**Calculated distance to the site's neighbours, density of states near the Fermi level and change in volume per atom of point defects in crystals that contain lithium**

We calculated the distance to the site's neighbours, density of states near the Fermi level and change in volume per atom of 6 point defects in crystals that contain lithium with PW91, using SIESTA. The results are collected in the table.

| crystal | crystal structure | defect | mean distance to neighbours (Å) | DOS within 0.4 eV of the Fermi level (states/eV per atom) | change in volume (%) |
|---|---|---|---|---|---|
| LiCo2S2O2 | Cm | 25% P | 2.27 | 0.58 | 8.052 |
| Li2AlAg | F-43m | Zn-doped, cell of 32 atoms | 2.71 | 0.34 | −0.458 |
| BaNaLi4Si2 | Pmm2 | 25% Ga | 2.73 | 0.28 | −2.736 |
| Li7Pb2 | Cmmm | Sb-doped, cell of 36 atoms | 3.11 | 0.22 | −1.109 |
| Li3Ag5 | P3m1 | 5% Zn | 2.87 | 0.30 | −0.697 |
| Li | bcc | Y-doped, cell of 54 atoms | 3.19 | 0.52 | 1.329 |

No crystal in the table exceeds the density of states near the Fermi level of LiCo2S2O2 with 25% P, which is 0.58 states/eV per atom, and none falls below that of Sb-doped Li7Pb2, which is 0.22 states/eV per atom. If one sorts the crystals by density of states near the Fermi level, the change in volume per atom mostly increases along with it: a higher density of states near the Fermi level tends to come with a larger change in volume per atom. The tendency does not hold for BaNaLi4Si2 with 25% Ga and Sb-doped Li7Pb2. With 0.28 states/eV per atom against 0.22 states/eV per atom, BaNaLi4Si2 with 25% Ga has the higher density of states near the Fermi level, but with −2.736 % against −1.109 %, its change in volume per atom is smaller.